## Point defects in crystals that contain magnesium: change in volume per atom, distance to the site's neighbours and maximum gap near the Fermi level

For 12 point defects in crystals that contain magnesium, change in volume per atom, distance to the site's neighbours and maximum gap near the Fermi level were calculated with HSE06 using the unnamed code. The results are given below.

```
crystal,crystal structure,defect,change in volume (%),mean distance to neighbours (Å),max. gap near the Fermi level (eV)
Mg6Se5S,C2/m,"P-doped, cell of 48 atoms",0.337,2.636,2.37
Mg2V2O7,C2/m,"F-doped, cell of 33 atoms",0.544,1.954,2.56
MgHg3Te4,I-42m,"Sb-doped, cell of 32 atoms",-0.218,2.764,0.57
MgBi2O6,P4_2/mnm,12.5% As,-3.235,1.876,1.18
MgWO4,P2/c,12.5% Cu,0.060,2.099,3.42
Mg2C,antifluorite,6.25% Se,5.072,2.396,0.79
MgB4,Pnma,"Zn-doped, cell of 40 atoms",3.765,2.032,0.35
BaMgF4,Cmc2_1,12.5% Cl,14.022,2.460,7.40
MgPb5Se4S2,C2/m,"Sn-doped, cell of 48 atoms",-0.260,3.045,1.11
Mg2ZnSe2S,Cmc2_1,"Hg-doped, cell of 48 atoms",1.050,2.598,3.30
Mg2PN3,Cmc2_1,25% Sb,11.464,2.513,0.58
Mg3Nb6O11,P-3m1,"As-doped, cell of 40 atoms",3.506,2.494,0.30
```

- Of all entries, BaMgF4 with 12.5% Cl has the largest maximum gap near the Fermi level, 7.40 eV, and As-doped Mg3Nb6O11 the smallest, 0.30 eV.
- In this set of crystals, maximum gap near the Fermi level shows no clear dependence on distance to the site's neighbours.
- The distance to the site's neighbours is almost equal for BaMgF4 with 12.5% Cl (2.460 Å) and As-doped Mg3Nb6O11 (2.494 Å). The maximum gap near the Fermi level, however, differs clearly: 7.40 eV against 0.30 eV.